Minimum optical phonon frequency, density and maximum zone-centre phonon frequency without LO shift across crystals that contain tin

The minimum optical phonon frequency, density and maximum zone-centre phonon frequency without LO shift in this table came from PET-MAD-S 1.6 calculations run in UPET, one for each of the 9 crystals that contain tin.

\begin{tabular}{lrrr}
\hline
crystal & min. optical phonon at Γ (cm⁻¹) & density (g/cm³) & max. phonon at Γ, no LO shift (cm⁻¹) \\
\hline
Cs4SnPBr3 (P-6m2) & -69.2 & 3.35 & 336 \\
Mg2CuSn (F-43m) & 56.0 & 5.06 & 264 \\
Li2CuSn (F-43m) & 144.6 & 5.34 & 387 \\
Ge5SnTe6 (Pm) & 38.4 & 5.98 & 161 \\
Zn2Sn2Te3Se (Cm) & -65.3 & 6.19 & 183 \\
SiSnPb (P3m1) & 23.2 & 6.21 & 336 \\
WSnO5 (Pc) & 26.4 & 6.69 & 941 \\
CdSn2Pb2Te5 (P4mm) & -41.6 & 7.27 & 134 \\
Nb2SnC (P6\_3/mmc) & 65.8 & 8.23 & 551 \\
\hline
\end{tabular}

Between maximum zone-centre phonon frequency without LO shift and density we found no clear relation in this table. Nb2SnC stood out with the highest density of the set, 8.23 g/cm³, and Cs4SnPBr3 with the lowest density, 3.35 g/cm³.

When we listed the phonon frequencies, we gave imaginary ones a minus sign. So a negative value in that table meant the structure was not stable in this form.